## Band gap and mean nearest-neighbour distance of crystals of space group R3c that contain sulfur

Calculated band gap and mean nearest-neighbour distance of 13 crystals of space group R3c that contain sulfur are given below. Method: PBE. Program: VASP 6.6.1. Unlike the other values, the mean atomic mass is not computed. It is derived from the formula.

| crystal | band gap (eV) | mean nearest-neighbour distance (Å) | mean atomic mass (u) |
|---|---|---|---|
| LiVS3 | 0.388 | 2.2393 | 31 |
| AlGaS3 | 1.425 | 2.3981 | 39 |
| ScGaS3 | 1.368 | 2.4021 | 42 |
| MnGeS3 | 0.000 | 2.3540 | 45 |
| LiSbS3 | 0.520 | 2.5054 | 45 |
| ZnGeS3 | 0.000 | 2.3631 | 47 |
| ZnSnS3 | 0.308 | 2.4804 | 56 |
| LiTaS3 | 0.922 | 2.3828 | 57 |
| NaTaS3 | 1.058 | 2.4129 | 60 |
| Ag3PS3 | 1.333 | 2.2818 | 64 |
| TaAgS3 | 0.690 | 2.3637 | 77 |
| Ag3SbS3 | 0.945 | 2.4447 | 77 |
| Ag3BiS3 | 0.907 | 2.4645 | 90 |

The data show no clear dependence of mean nearest-neighbour distance on band gap.